The table below lists the distance to the site's neighbours and change in volume per atom of 9 point defects in crystals that contain selenium, all calculated with PBE+D3(BJ) in VASP.

\begin{tabular}{lrrrr}
\hline
crystal & crystal structure & defect & mean distance to neighbours (Å) & change in volume (\%) \\
\hline
ZrTeSe & P-6m2 & 25\% As & 2.596 & -3.54 \\
PdPtSe4 & P2/m & P-doped, cell of 24 atoms & 2.461 & -1.46 \\
BiSb3Te3Se3 & R3m & Ti-doped, cell of 30 atoms & 2.737 & -1.34 \\
TaNb3Se4S4 & P3m1 & 25\% N & 2.084 & -4.13 \\
HfSnSe3S & P3m1 & 8.33\% Br & 2.796 & -0.11 \\
Mo4SeS7 & P3m1 & 14.3\% As & 2.616 & -0.07 \\
Hf5Se8S2 & P3m1 & 4.17\% Sb & 2.882 & -0.46 \\
W4Se3S5 & Cm & 12.5\% Sb & 2.630 & 3.87 \\
VSe2 & CdI2 type & As-doped, cell of 27 atoms & 2.497 & -1.40 \\
\hline
\end{tabular}

- Looking down the distance to the site's neighbours column, the largest value belongs to Hf5Se8S2 with 4.17% Sb (2.882 Å) and the smallest to TaNb3Se4S4 with 25% N (2.084 Å).
- If you sort the crystals by change in volume per atom, the distance to the site's neighbours generally climbs along with it, if not at every single step.
- Not all crystals follow this pattern. The change in volume per atom is larger for W4Se3S5 with 12.5% Sb (3.87 %) than for Hf5Se8S2 with 4.17% Sb (-0.46 %), whereas the distance to the site's neighbours of W4Se3S5 with 12.5% Sb (2.630 Å) is smaller than that of Hf5Se8S2 with 4.17% Sb (2.882 Å).